**Calculated values of Grüneisen parameter, lattice thermal conductivity at 300 K and minimum optical phonon frequency: crystals of space group I-4**

Listed here are 7 crystals of space group I-4 together with their Grüneisen parameter, lattice thermal conductivity at 300 K and minimum optical phonon frequency, as calculated in VASP at the PBEsol level.

```json
[
  {"crystal": "BAsO4", "Grüneisen parameter at 300 K": 0.442, "lattice thermal conductivity at 300 K (W/(m K))": 35.39, "min. optical phonon at Γ (cm⁻¹)": 203.3},
  {"crystal": "BPS4", "Grüneisen parameter at 300 K": 0.570, "lattice thermal conductivity at 300 K (W/(m K))": 16.34, "min. optical phonon at Γ (cm⁻¹)": 133.2},
  {"crystal": "AlPSe4", "Grüneisen parameter at 300 K": 0.573, "lattice thermal conductivity at 300 K (W/(m K))": 2.05, "min. optical phonon at Γ (cm⁻¹)": 55.2},
  {"crystal": "Ga2CdS4", "Grüneisen parameter at 300 K": 0.577, "lattice thermal conductivity at 300 K (W/(m K))": 7.25, "min. optical phonon at Γ (cm⁻¹)": 81.3},
  {"crystal": "Al2CdSe4", "Grüneisen parameter at 300 K": 0.599, "lattice thermal conductivity at 300 K (W/(m K))": 4.44, "min. optical phonon at Γ (cm⁻¹)": 64.8},
  {"crystal": "Ga2HgS4", "Grüneisen parameter at 300 K": 0.636, "lattice thermal conductivity at 300 K (W/(m K))": 3.10, "min. optical phonon at Γ (cm⁻¹)": 59.3},
  {"crystal": "BNO4", "Grüneisen parameter at 300 K": 0.779, "lattice thermal conductivity at 300 K (W/(m K))": 71.02, "min. optical phonon at Γ (cm⁻¹)": 303.4}
]
```

Of the crystals listed, BNO4 has the largest Grüneisen parameter (0.779) and BAsO4 the smallest (0.442). No clear trend links the minimum optical phonon frequency to the Grüneisen parameter among these crystals.